Exercise: comparing band gap and effective hole mass across crystals that contain barium

We start from a table of 8 crystals that contain barium. The columns give the band gap and effective hole mass, which were obtained from PBE calculations run in VASP. The mean atomic mass listed here follows from the formula and does not depend on the calculations.

```
crystal               mean atomic mass (u)  band gap (eV)  hole mass (mₑ)
Ba4Nb2AlFeO12 (Amm2)                    50            0.3            1.41
Ba3AlAs3 (Cmce)                         95            0.7            0.84
Ba2YCu5S6 (C2/m)                        62            0.9            0.75
Ba2VGaO6 (Pmm2)                         49            1.0            1.42
BaCu2O2 (I4_1/amd)                      59            1.4            0.96
Ba2VSbO6 (Amm2)                         54            2.8            1.75
Ba4TaGaO8 (C2/m)                        66            3.1            3.34
BaZrSi3O9 (P-6c2)                       33            4.7            2.57
```

The largest band gap in the table belongs to BaZrSi3O9 (4.7 eV). The smallest belongs to Ba4Nb2AlFeO12 (0.3 eV). As a rule, band gap and effective hole mass move together in this table. A larger band gap tends to come with a larger effective hole mass, though not in every case. A departure from this is found for Ba2YCu5S6 and Ba4Nb2AlFeO12. Although the band gap of Ba2YCu5S6 is larger (0.9 eV versus 0.3 eV), its effective hole mass is smaller (0.75 mₑ versus 1.41 mₑ).